## A table of density, mean nearest-neighbour distance and density of states near the Fermi level for crystals that contain zinc

We calculated the density, mean nearest-neighbour distance and density of states near the Fermi level of 8 crystals that contain zinc with revPBE in SIESTA, and the results are listed below. The mean atomic mass is fixed by the formula, so it is not a calculated result like the rest.

| crystal | density (g/cm³) | mean atomic mass (u) | mean nearest-neighbour distance (Å) | DOS within 0.2 eV of the Fermi level (states/eV per atom) |
|---|---|---|---|---|
| LiY3Zn2Pd2 (R-3m) | 5.510 | 77 | 2.79 | 1.0 |
| ZnNi3C (Pm-3m) | 7.691 | 51 | 2.06 | 0.9 |
| YZnIn (Imma) | 6.484 | 90 | 3.02 | 0.8 |
| Hf4ZnSn (C2/m) | 11.637 | 150 | 2.97 | 0.5 |
| Zn2PbAs (Pm) | 7.576 | 103 | 2.81 | 0.4 |
| Zn2PbSb (Pm) | 7.968 | 115 | 2.83 | 0.4 |
| Zn5Te4Se (C2/m) | 6.475 | 92 | 2.77 | 0.3 |
| Zn5Sb (R32) | 6.170 | 75 | 2.67 | 0.3 |

A higher mean atomic mass mostly goes with a larger mean nearest-neighbour distance here, although the trend is not strict. Not every crystal fits, though. Zn2PbAs has a higher mean atomic mass than YZnIn (103 u against 90 u), yet a smaller mean nearest-neighbour distance (2.81 Å against 3.02 Å).